Computed mean nearest-neighbour distances for crystals of space group R-3

We computed the mean nearest-neighbour distances of 8 crystals of space group R-3 at the PET-MAD-S 1.6 level in UPET, and the table gathers the values. The mean atomic mass needs no calculation beyond the formula of each crystal.

| crystal | mean atomic mass (u) | mean nearest-neighbour distance (Å) |
|---|---|---|
| Sn | 118.71 | 2.86 |
| LiAsF6 | 24.48 | 1.79 |
| Al3GaO6 | 24.67 | 1.87 |
| ZrPdF6 | 38.95 | 2.04 |
| Al6Cu | 32.21 | 2.71 |
| AlGaO3 | 28.94 | 1.88 |
| WTeO6 | 50.93 | 1.90 |
| ZnGeO3 | 37.20 | 1.90 |

Crystals with a higher mean atomic mass mostly show a larger mean nearest-neighbour distance too, although not every pair need follow this. One departure concerns WTeO6 and Al6Cu. With 50.93 u, WTeO6 has a higher mean atomic mass than Al6Cu with 32.21 u, but its mean nearest-neighbour distance is smaller: 1.90 Å compared with 2.71 Å. Sn has the largest mean nearest-neighbour distance in the table, at 2.86 Å, and LiAsF6 has the smallest mean nearest-neighbour distance, at 1.79 Å.